### Density and lattice parameter a of crystals with the fluorite structure

The table gives calculated density and lattice parameter a for 12 crystals with the fluorite structure. The calculations were done in the unnamed plane-wave code at the r2SCAN level. Unlike the other columns, the mean atomic mass is taken from the formula and not from the calculations.

```
crystal,mean atomic mass (u),density (g/cm³),a (Å)
ZrSe2,83.1,5.8,6.58
HfSi2,78.2,6.4,6.24
CoGe2,68.1,7.7,5.60
NiGe2,68.0,7.4,5.68
PrO2,57.6,7.3,5.41
BaO2,56.4,4.8,6.17
SrCl2,52.8,3.1,6.99
SrF2,41.9,4.3,5.79
NbO2,41.6,6.8,4.97
CdH2,38.1,5.9,5.06
CaO2,24.0,2.9,5.47
SiO2,20.0,4.3,4.53
```

Of all the crystals in the table, SrCl2 has the largest lattice parameter a (6.99 Å) and SiO2 the smallest (4.53 Å). When we compare the mean atomic mass with the lattice parameter a, we see that a higher mean atomic mass usually comes with a larger lattice parameter a. This does not hold for CoGe2 and SrCl2, though: the mean atomic mass of CoGe2 is higher (68.1 u compared with 52.8 u), yet its lattice parameter a is smaller than that of SrCl2 (5.60 Å compared with 6.99 Å). The 5 crystals that contain oxygen have a mean lattice parameter a of 5.31 Å, compared with 5.99 Å for the others.